Here we collect the density of states near the Fermi level and net spin moment per atom of 11 films with (001) faces. Every value was calculated with vdW-DF-cx, using SIESTA. The atomic positions and cell shapes were relaxed in advance, using PBEsol.

| crystal | crystal structure | film | DOS within 0.2 eV of the Fermi level (states/eV per atom) | net moment per atom (μB) |
|---|---|---|---|---|
| FeCo2(001) | Cmcm | 8.1 Å | 1.08 | 1.893 |
| Nb4CrN5(001) | I4/mmm | 11.0 Å | 0.49 | 0.303 |
| Ni5Pd(001) | P2/m | 18.3 Å | 1.72 | 0.619 |
| MnCo3(001) | – | 8 Å, Mn at the surface | 1.36 | 1.825 |
| NiPd3(001) | C2/c | 4.4 Å | 1.69 | 0.431 |
| FeCo3(001) | – | 8 Å, Fe at the surface | 1.10 | 1.865 |
| NiCu(001) | C2/m | 8.5 Å | 1.24 | 0.149 |
| Ni2Pt(001) | P2/m | 12.5 Å | 1.68 | 0.557 |
| Co(001) | fcc | 19.3 Å | 1.16 | 1.612 |
| VO2(001) | P4_2/mnm | 4.2 Å | 0.36 | 0.111 |
| AlCo3(001) | – | 8 Å, Al at the surface | 1.21 | 0.959 |

We looked for a connection between the density of states near the Fermi level and the net spin moment per atom in these data, but there is no clear one.